### Calculated formation energy and density for crystals of space group P6_3mc

All 9 crystals of space group P6_3mc in the table were calculated in UPET with PET-MAD-S 1.6, and the formation energy and density given are the resulting values.

| crystal | formation energy (eV/atom) | density (g/cm³) |
|---|---|---|
| WMo3N4 | −0.4858 | 10.9 |
| GaIn3N4 | −0.2436 | 6.8 |
| ZnPbSeS | −0.6897 | 6.1 |
| NaHgP | −0.2439 | 5.5 |
| ZrC | −0.4709 | 5.2 |
| MgBeSe2 | −1.1051 | 3.7 |
| NaCdP | −0.3765 | 3.6 |
| NaZnP | −0.5000 | 3.0 |
| LiAlPCl | −0.3483 | 1.8 |

Set against each other, the formation energy and the density of these crystals show no clear connection. Averaged over the 4 entries that contain phosphorus, the density comes to 3.5 g/cm³, against 6.5 g/cm³ for the remaining crystals. In this set, LiAlPCl has the lowest density, at 1.8 g/cm³, and WMo3N4 the highest density, at 10.9 g/cm³.